For this exercise I calculated the minimum direct gaps of 6 crystals of space group I4_1/a with LDA, running VASP 6.6.1, and collected the results in the table below. The mean atomic mass in the table is not a result of the calculations. It follows from the formula alone.

| crystal | mean atomic mass (u) | minimum direct gap (eV) |
|---|---|---|
| SrAu2O4 | 78 | 1.7 |
| SrAu2S4 | 87 | 1.0 |
| SrAu2Se4 | 114 | 0.5 |
| ZrGeO4 | 38 | 4.0 |
| WPbO4 | 76 | 3.0 |
| NaIO4 | 36 | 1.7 |

I see a tendency for minimum direct gap and mean atomic mass to move in opposite directions, with some exceptions. Not every pair fits. The mean atomic mass of WPbO4 is higher than that of NaIO4 (76 u against 36 u), although the minimum direct gap of WPbO4 is larger (3.0 eV against 1.7 eV). Averaged over the 3 crystals that contain gold, the minimum direct gap is 1.1 eV, against 2.9 eV for the rest.